Computed densities of states near the Fermi level for crystals of space group Pm that contain boron

This table gives calculated densities of states near the Fermi level for 6 crystals of space group Pm that contain boron. The calculations used PBEsol and were run in VASP. The structures come from an earlier relaxation with PBE. The mean atomic mass is set by the formula alone, not by the calculations.

```
crystal,DOS within 0.2 eV of the Fermi level (states/eV per atom),mean atomic mass (u)
GaIn2BSb4,0.14,100
Ta3VB4,0.24,80
Nb3VB4,0.25,47
Hf3VB4,0.47,79
Ti3VB4,0.49,30
Zr3VB4,0.62,46
```

Zr3VB4 has the highest density of states near the Fermi level in the table, at 0.62 states/eV per atom. GaIn2BSb4 has the lowest density of states near the Fermi level, at 0.14 states/eV per atom. On the whole, the density of states near the Fermi level drops as the mean atomic mass rises, though not in every case. Hf3VB4 and Nb3VB4 run the other way. The mean atomic mass of Hf3VB4, at 79 u, is higher than the 47 u of Nb3VB4, yet the density of states near the Fermi level of Hf3VB4 is higher, at 0.47 states/eV per atom against 0.25 states/eV per atom.